This brief covers 8 crystals that contain oxygen. The band gaps in the table come from my PBEsol calculations in FLEUR. The mean atomic mass needs no calculation. It is fixed by the formula.

```
crystal             mean atomic mass (u)  band gap (eV)
FeCoO2 (P-3m1)                     36.69            0.0
Sr2MgSO6 (Fm-3m)                   32.76            2.3
NaTaO3 (Fd-3m)                     50.39            2.8
TiBiO3 (R3m)                       60.97            0.0
LuInO3 (R-3)                       67.56            2.6
Ba2TiTaO6 (P4/mmm)                 59.95            0.0
Sc2O3 (C2/m)                       27.58            3.5
LuYO3 (P-3m1)                      62.37            4.0
```

I find no clear link between the band gap and the mean atomic mass for these crystals.